**Mean nearest-neighbour distance and Fermi velocity of crystals that contain phosphorus**

Below are the mean nearest-neighbour distance and Fermi velocity of 13 crystals that contain phosphorus. The calculations used PW91 as implemented in SIESTA 5.4.2. The column for mean atomic mass comes from the formula, not from the calculations.

| crystal | mean nearest-neighbour distance (Å) | mean Fermi velocity (×10⁵ m/s) | mean atomic mass (u) |
|---|---|---|---|
| MgCuPCl (Pmm2) | 2.359 | 4.630 | 38.6 |
| MoP (WC type) | 2.470 | 5.971 | 63.5 |
| WP (WC type) | 2.477 | 6.579 | 107.4 |
| InAuP2 (P-4m2) | 2.488 | 6.136 | 93.4 |
| NbP (rock salt) | 2.544 | 6.509 | 61.9 |
| TaP (WC type) | 2.544 | 4.055 | 106.0 |
| NbP (WC type) | 2.553 | 2.988 | 61.9 |
| AlP2 (P6/mmm) | 2.565 | 11.471 | 29.6 |
| YP2 (P6/mmm) | 2.630 | 9.442 | 50.3 |
| BaTiPCl (R3m) | 2.736 | 1.249 | 62.9 |
| BaHfPCl (R3m) | 2.784 | 2.570 | 95.6 |
| BaZrPCl (R3m) | 2.799 | 2.349 | 73.7 |
| In2AsP (R-3m) | 2.823 | 6.608 | 83.9 |

No clear trend links the mean atomic mass to the Fermi velocity across these crystals. MoP and BaTiPCl have nearly the same mean atomic mass, 63.5 u and 62.9 u, but clearly different Fermi velocities: 5.971 ×10⁵ m/s and 1.249 ×10⁵ m/s. The Fermi velocity is highest for AlP2, at 11.471 ×10⁵ m/s, and lowest for BaTiPCl, at 1.249 ×10⁵ m/s. Whether all of these crystals can be made is not shown by such calculations. Some exist only on paper.